The following Fermi velocities of 12 crystals of space group Pmm2 were calculated with the unnamed plane-wave code at the HSE06 level. The geometries were relaxed with r2SCAN prior to these calculations. Values of mean atomic mass come from the chemical formula rather than from the calculations.

```
crystal  mean Fermi velocity (×10⁵ m/s)  mean atomic mass (u)
TiNbN2                            3.522                 42.20
TiTaCN                            3.546                 63.71
VWSiC                             3.820                 68.72
TaNbCN                            4.497                 74.97
WMoSiC                            4.673                 79.97
NiPtMo2                           4.754                111.42
AgPtMo2                           4.774                123.71
NbWSiC                            5.312                 79.21
PtRhMo2                           6.451                122.47
Au3Pd                             9.161                174.33
CuAu3                            12.040                163.61
AgAu3                            13.551                174.69
```

- Among these crystals, the highest Fermi velocity belongs to AgAu3 and the lowest Fermi velocity to TiNbN2.
- As a rule, though not strictly, mean atomic masses and Fermi velocities rise together in this table.
- The tendency does not hold for NiPtMo2 and NbWSiC. With a higher mean atomic mass (111.42 u against 79.21 u), NiPtMo2 still has a lower Fermi velocity (4.754 ×10⁵ m/s against 5.312 ×10⁵ m/s).
- Averaged over the 3 crystals that contain gold, the Fermi velocity is 11.584 ×10⁵ m/s, compared with 4.594 ×10⁵ m/s for the rest.